# Calculated minimum optical phonon frequency, Debye temperature and Poisson's ratio: crystals of space group P2/m

Let me start with what is in the table: 14 crystals of space group P2/m and their minimum optical phonon frequency, Debye temperature and Poisson's ratio, each value from a SevenNet calculation with SevenNet-l3i5.

| crystal | min. optical phonon at Γ (cm⁻¹) | elastic Debye temperature (K) | Poisson's ratio |
|---|---|---|---|
| Y3Sc2AlN6 | 48.0 | 630 | 0.2522 |
| HfZn4SnO8 | 48.5 | 424 | 0.3300 |
| FeCo2Pt | −31.1 | 363 | 0.3406 |
| ZrCrAgSe4 | 19.4 | 175 | 0.3704 |
| YSc4GaN6 | −34.6 | 696 | 0.2492 |
| Co5Ni | 87.9 | 428 | 0.2710 |
| Fe2NiIr | 32.3 | 374 | 0.3718 |
| Mn3Co2Pt5 | 38.3 | 306 | 0.3128 |
| Fe2NiRu | −34.8 | 377 | 0.3823 |
| FeCo2Pd | −70.0 | 401 | 0.3379 |
| YAl2GaN4 | 80.4 | 659 | 0.2965 |
| CoNiPt2 | 28.1 | 308 | 0.3622 |
| TiMo3 | 126.6 | 281 | 0.4159 |
| MnCoNi2 | 103.8 | 470 | 0.2570 |

Of all the crystals here, TiMo3 gives the highest minimum optical phonon frequency, 126.6 cm⁻¹, and FeCo2Pd the lowest minimum optical phonon frequency, −70.0 cm⁻¹. As for minimum optical phonon frequency and Poisson's ratio, I can't see a clear link between them in these numbers.

Here's one grouping: 4 crystals that contain iron, with a mean minimum optical phonon frequency of −25.9 cm⁻¹, and the others, with a mean of 54.6 cm⁻¹. Now Y3Sc2AlN6 and HfZn4SnO8 are almost equal in minimum optical phonon frequency, 48.0 cm⁻¹ and 48.5 cm⁻¹, yet their Poisson's ratio differs clearly, 0.2522 against 0.3300. If a phonon frequency in the table has a minus sign, that's the convention for an imaginary frequency. And an imaginary frequency is the sign that the crystal isn't stable in this form. Whether all of these crystals can be made is not something these calculations show, and some are known only on paper.